Computed defect formation energy and outward shift of the neighbours of selected point defects in crystals that contain phosphorus

This table holds calculated defect formation energy and outward shift of the neighbours for 9 point defects in crystals that contain phosphorus. The calculations used PET-MAD-S 1.6 as implemented in UPET.

| crystal | crystal structure | defect | defect formation energy (eV) | mean outward shift of neighbours (Å) |
|---|---|---|---|---|
| Al2InPN2 | P3m1 | P vacancy, cell of 23 atoms | 2.3 | −0.16 |
| AlGa2InP4 | I-42m | Ga-on-In antisite, cell of 32 atoms | −0.3 | −0.13 |
| In5Sb2P3 | R3m | P-on-In antisite (site 5 of 5), cell of 30 atoms | 2.7 | −0.13 |
| Ga2AsP | R3m | Ga-on-As antisite, cell of 28 atoms | 2.2 | −0.02 |
| Al5GaAs5P | Pm | Ga-on-Al antisite (site 1 of 5), cell of 24 atoms | 0.4 | 0.00 |
| B12BiSb2As3P6 | Pm | B vacancy (site 4 of 9), cell of 23 atoms | 1.5 | 0.01 |
| LaY3P4 | I4/mmm | La-on-Y antisite (site 1 of 2), cell of 32 atoms | 0.2 | 0.06 |
| Al2SbP | R3m | P-on-Al antisite (next to 3 P and 1 Sb), cell of 28 atoms | 2.8 | 0.08 |
| GaIn3Sb3P | Pmm2 | Sb-on-P antisite, cell of 32 atoms | 0.0 | 0.19 |

Across these crystals, the defect formation energy does not follow the outward shift of the neighbours in any clear way. Mean defect formation energy: 0.6 eV for the 4 crystals that contain gallium, 1.9 eV for the rest. Conventions: neutral defects, energies relative to the pure elements for exchanged atoms.